## Table of transverse speed of sound and shear modulus for crystals of space group Immm

For 7 crystals of space group Immm, transverse speed of sound and shear modulus were calculated with PBEsol using the unnamed code. The results are listed below.

<table>
<tr><th>crystal</th><th>transverse speed of sound (km/s)</th><th>shear modulus (GPa)</th></tr>
<tr><td>Ti2VC3</td><td>6.27</td><td>210.1</td></tr>
<tr><td>Ti3CN2</td><td>6.22</td><td>207.5</td></tr>
<tr><td>Hf3CN2</td><td>3.71</td><td>187.3</td></tr>
<tr><td>Ti2CrN3</td><td>5.54</td><td>179.2</td></tr>
<tr><td>Zr3CN2</td><td>4.89</td><td>171.2</td></tr>
<tr><td>VPd2</td><td>2.96</td><td>92.4</td></tr>
<tr><td>Cu2Ru</td><td>2.52</td><td>65.6</td></tr>
</table>

In most pairs of crystals, the one with the higher transverse speed of sound also has the higher shear modulus. An exception: Ti2CrN3 has a transverse speed of sound of 5.54 km/s against 3.71 km/s for Hf3CN2, so the higher value, but a shear modulus of 179.2 GPa against 187.3 GPa, which is lower. Shear modulus is highest for Ti2VC3 (210.1 GPa) and lowest for Cu2Ru (65.6 GPa).